We calculate the maximum atomic spin moment and formation energy of 13 crystals that contain cobalt with PBE, running VASP, and collect the results in this table. We derive the mean atomic mass from the chemical formula, not from the calculations.

| crystal | structure | max. spin moment of an atom (μB) | mean atomic mass (u) | formation energy (eV/atom) |
|---|---|---|---|---|
| Cr2GaCo | Heusler | 2.21 | 58.16 | 0.16 |
| In12Fe5Co2 | P-1 | 2.41 | 93.42 | 0.16 |
| Mn2CoCuSn2 | P-6m2 | 3.30 | 78.30 | 0.07 |
| Co8Ni3Ir3 | P3m1 | 1.82 | 87.44 | 0.06 |
| MnFe5Co | Cm | 2.34 | 56.16 | 0.03 |
| CoCuAuPt | Pmm2 | 1.93 | 128.63 | 0.00 |
| CoRh4Pb2P | Pbam | 1.13 | 114.49 | -0.04 |
| CoGeSb | Pbca | 0.00 | 84.44 | -0.09 |
| Y3Co13B2 | P6/mmm | 1.55 | 58.58 | -0.23 |
| Co3IrSiGe | Pm | 0.92 | 78.29 | -0.27 |
| Mg3Co11As6P | Pm | 0.27 | 57.22 | -0.33 |
| LaCoSb | P6_3/mmc | 0.83 | 106.53 | -0.63 |
| Ti3Al2CoC | Fd-3m | 0.00 | 38.36 | -0.64 |

The data show a tendency for the formation energy to follow the maximum atomic spin moment, so crystals with a larger maximum atomic spin moment mostly show a higher formation energy. LaCoSb and CoGeSb run against this tendency: LaCoSb has the larger maximum atomic spin moment (0.83 μB against 0.00 μB), yet its formation energy is lower (-0.63 eV/atom against -0.09 eV/atom).